### Computed maximum zone-centre phonon frequency without LO shift and lattice parameter a of crystals of space group Imm2 that contain sulfur

This table holds maximum zone-centre phonon frequency without LO shift and lattice parameter a of 13 crystals of space group Imm2 that contain sulfur. None of it is measured. I calculated everything with r2SCAN in the unnamed code. The mean atomic mass is not computed. I derived it from the formula.

```
crystal     max. phonon at Γ, no LO shift (cm⁻¹)  mean atomic mass (u)  a (Å)
Mg2Zn2CdS5                                 397.1                  45.2   3.94
Ga2S3                                      405.8                  47.1   3.68
Cu2GeS3                                    396.8                  49.3   3.75
Zn2CdS3                                    325.8                  56.6   3.90
Cu2SnS3                                    350.1                  57.0   3.88
MgCd2SeS2                                  338.4                  65.4   4.18
ZnCdHgS3                                   298.0                  79.1   4.02
BeHg2S3                                    534.8                  84.4   3.84
Cd2HgS3                                    287.7                  86.9   4.17
MgHg2S3                                    345.6                  86.9   4.14
MgCdHg3S5                                  347.3                  89.9   4.16
Cd2HgSeS2                                  277.9                  94.8   4.23
CdHg2S3                                    282.8                 101.6   4.19
```

A higher maximum zone-centre phonon frequency without LO shift tends to go with a smaller lattice parameter a, though not in every case. One exception: MgCdHg3S5 has a higher maximum zone-centre phonon frequency without LO shift than Zn2CdS3, 347.3 cm⁻¹ against 325.8 cm⁻¹, but its lattice parameter a is larger, 4.16 Å against 3.90 Å. Averaged over the 8 crystals that contain cadmium, the maximum zone-centre phonon frequency without LO shift is 319.4 cm⁻¹. For the others it is 406.6 cm⁻¹.